This table gathers 9 point defects in crystals that contain zirconium and gives the outward shift of the neighbours and maximum shift of a host atom of each, as PBE predicts them in CP2K 2026.2.

```
crystal    crystal structure                                                                              defect  mean outward shift of neighbours (Å)  max. shift of a host atom (Å)
ZrHfO4                I4_1/a                                                         O vacancy, cell of 23 atoms                                  -0.1                          0.216
BaZrO3                  Cmmm  O vacancy (site 2 of 2), +1.2% biaxial strain in the (110) plane, cell of 29 atoms                                   0.0                          0.049
ZrTiPb2O6               Pmm2                                          O vacancy (next to 2 Ti), cell of 29 atoms                                   0.2                          0.274
ZrSiS                 P4/nmm                                                         S vacancy, cell of 23 atoms                                   0.0                          0.054
ZrSO                  P4/nmm                                                        Zr vacancy, cell of 23 atoms                                   0.2                          0.169
ZrNi2            cubic Laves                                                 Ni-on-Zr antisite, cell of 24 atoms                                  -0.1                          0.344
ZrHf2TiO8              P-42m                                                 Ti-on-Hf antisite, cell of 24 atoms                                   0.0                          0.165
ZrTi2GeO8                 Pm                                   Ge-on-Ti antisite (site 2 of 2), cell of 24 atoms                                   0.0                          0.138
Zr2HfTiO8                I-4                                   Hf-on-Zr antisite (4-fold site), cell of 24 atoms                                   0.0                          0.026
```

We find no obvious pattern linking the outward shift of the neighbours to the maximum shift of a host atom across the table.